Overview of the calculated distance to the site's neighbours and substitution energy of point defects in crystals that contain sulfur

Listed below are the distance to the site's neighbours and substitution energy of 13 point defects in crystals that contain sulfur, as calculated with SevenNet-l3i5 in SevenNet 0.13.0.

| crystal | crystal structure | defect | mean distance to neighbours (Å) | substitution energy (eV) |
|---|---|---|---|---|
| Cs2BaHfS4 | P-3m1 | Sc-doped, cell of 32 atoms | 2.675 | -2.012 |
| MgNi4S8 | R-3m | Zn-doped, cell of 26 atoms | 2.436 | -0.506 |
| Zn6SeS5 | P3m1 | Al-doped, cell of 36 atoms | 2.309 | -0.401 |
| TaSn2Se3S3 | – | I-doped, sheet, cell of 27 atoms | 3.097 | 0.039 |
| GaCuS2 | I-42d | Zn-doped, cell of 32 atoms | 2.339 | 0.125 |
| PtSn2Se2S4 | – | Sb-doped, sheet, cell of 27 atoms | 2.791 | 0.246 |
| Pb2SeS | R-3m | Te-doped, cell of 28 atoms | 3.193 | 0.410 |
| GaS | – | Sn-doped, sheet, cell of 36 atoms | 2.537 | 0.523 |
| Ga2Ag2TeS3 | C2 | P-doped, cell of 32 atoms | 2.390 | 1.044 |
| NaAlTeS | Pmm2 | Bi-doped, cell of 32 atoms | 2.730 | 1.171 |
| Mg3Pb4Se4S3 | R3m | As-doped, cell of 42 atoms | 2.887 | 1.325 |
| Mg4Se3S | R3m | Sb-doped, cell of 32 atoms | 2.701 | 2.425 |
| Cu2ZnSnS4 | I-42m | Se-doped, cell of 32 atoms | 2.630 | 2.763 |

No clear relation between distance to the site's neighbours and substitution energy is apparent in this table. The substitution energy of Sc-doped Cs2BaHfS4 is -2.012 eV, that of Sb-doped Mg4Se3S is 2.425 eV, although their distances to the site's neighbours are close, at 2.675 Å and 2.701 Å.